Calculations with rev-vdW-DF2 in VASP 6.6.1 supply the maximum zone-centre phonon frequency without LO shift, Fermi velocity and minimum optical phonon frequency of 7 crystals of space group P4/mmm, and these values make up the table below.

| crystal | max. phonon at Γ, no LO shift (cm⁻¹) | mean Fermi velocity (×10⁵ m/s) | min. optical phonon at Γ (cm⁻¹) |
|---|---|---|---|
| CdCuO2 | 581.45 | 6.138 | -185.7 |
| TiAlPt2 | 331.79 | 3.494 | 77.8 |
| CdFeO2 | 561.30 | 3.287 | 98.2 |
| InCu2Au | 183.43 | 11.527 | 49.2 |
| CoNi | 271.97 | 3.284 | 194.6 |
| InAg2Au | 146.67 | 11.821 | 70.4 |
| CuPd2Sn | 199.41 | 6.689 | 93.0 |

On the whole, crystals with a higher Fermi velocity have a lower maximum zone-centre phonon frequency without LO shift. Consider, as a counterexample, CdCuO2 and CoNi. The Fermi velocity is 6.138 ×10⁵ m/s for CdCuO2 and 3.284 ×10⁵ m/s for CoNi, whereas the maximum zone-centre phonon frequency without LO shift is 581.45 cm⁻¹ and 271.97 cm⁻¹, so the maximum zone-centre phonon frequency without LO shift of CdCuO2 is higher despite its higher Fermi velocity.

A comparison of CdFeO2 and CoNi is instructive. Their Fermi velocities nearly coincide, at 3.287 ×10⁵ m/s and 3.284 ×10⁵ m/s, while their maximum zone-centre phonon frequencies without LO shift are 561.30 cm⁻¹ and 271.97 cm⁻¹. The Fermi velocity ranges from 3.284 ×10⁵ m/s for CoNi to 11.821 ×10⁵ m/s for InAg2Au. The phonon frequencies in the table include negative values. These correspond to imaginary frequencies, so the structure cannot be regarded as stable in this form.